# Bulk modulus and elastic constant C44 for a set of crystals of space group P3m1 that contain phosphorus

Here you find 9 crystals of space group P3m1 that contain phosphorus with their bulk modulus and elastic constant C44, all calculated with PBE using the unnamed plane-wave code.

| crystal | bulk modulus (GPa) | C44 (GPa) |
|---|---|---|
| B2PN | 214 | 166 |
| AlGa2AsP2 | 73 | 41 |
| Ga3InP4 | 70 | 36 |
| Ga2InAs2P | 59 | 31 |
| AlIn2P3 | 66 | 31 |
| AlGaIn2P4 | 68 | 31 |
| AlInP2 | 70 | 31 |
| GaIn2Sb2P | 45 | 22 |
| Mg4SiSn3P8 | 53 | 18 |

A higher bulk modulus tends to come with a higher elastic constant C44 here, although the pattern is not strict. Not every pair fits. The elastic constant C44 of Mg4SiSn3P8 is lower than that of GaIn2Sb2P (18 GPa against 22 GPa), although the bulk modulus of Mg4SiSn3P8 is higher (53 GPa against 45 GPa). I split the table into the 6 crystals that contain indium and the remaining ones. Their mean elastic constants C44 are 30 GPa and 75 GPa. The elastic constant C44 ranges from 18 GPa for Mg4SiSn3P8 up to 166 GPa for B2PN.